## Crystals that contain silicon compared by band gap and effective electron mass

Below are 7 crystals that contain silicon with their band gap and effective electron mass, all calculated with PW91 using GPAW. The geometries come from an earlier relaxation with another method, PBE.

```
crystal     structure  band gap (eV)  electron mass (mₑ)
Li2CdSiTe4        I-4            1.7                 0.6
SnSiO4             C2            2.5                 0.6
SnSiO4           P2_1            2.6                 0.6
Hf2SiSnO8        Cmm2            2.8                 0.4
SnSiO4         C222_1            3.0                 0.7
Si2GeSnO8          P1            3.1                 0.7
TiSiO4             C2            3.6                 2.2
```

Crystals with a larger effective electron mass mostly have a larger band gap. Compare Li2CdSiTe4 and Hf2SiSnO8: Li2CdSiTe4 has the larger effective electron mass (0.6 mₑ, 0.4 mₑ), but the smaller band gap (1.7 eV, 2.8 eV). At 3.6 eV, the band gap of TiSiO4 is the largest. At 1.7 eV, that of Li2CdSiTe4 is the smallest. As a rule, PW91 band gaps are smaller than measured band gaps. Calculations of this kind do not establish that all these crystals can be made, and some are known only on paper.